Results for films that contain zinc: ionisation energy, electron affinity and minimum direct gap

For 6 films that contain zinc, the ionisation energy, electron affinity and minimum direct gap were calculated with PBEsol+D3(BJ) in Quantum ESPRESSO 7.5. The results are given below. Geometries come from a prior relaxation with PBEsol.

| crystal | crystal structure | film | ionisation energy (eV) | electron affinity (eV) | minimum direct gap (eV) |
|---|---|---|---|---|---|
| ZnCdO2(11-20) | P3m1 | 10.1 Å | 5.77 | 5.1 | 0.654 |
| KZnP(11-20) | – | 8 Å, K at the surface | 3.85 | 2.4 | 1.429 |
| ZnSe(110) | – | 8 Å, Se at the surface | 5.69 | 3.8 | 1.905 |
| CsKZn2P2(11-20) | – | 8 Å, Cs at the surface | 3.04 | 1.8 | 1.253 |
| Zn2SeS(11-20) | P3m1 | 7.8 Å | 6.01 | 3.6 | 2.419 |
| Zn2TeSe(110) | – | 8 Å, Te at the surface | 5.02 | 3.4 | 1.643 |

In general, a higher ionisation energy goes with a larger electron affinity in this table. Compare Zn2SeS(11-20) and ZnCdO2(11-20): the ionisation energy is 6.01 eV for Zn2SeS(11-20) and 5.77 eV for ZnCdO2(11-20), so Zn2SeS(11-20) has the higher ionisation energy. Its electron affinity is nevertheless smaller, at 3.6 eV against 5.1 eV. The largest and smallest values of electron affinity are found for ZnCdO2(11-20) (5.1 eV) and CsKZn2P2(11-20) (1.8 eV) respectively.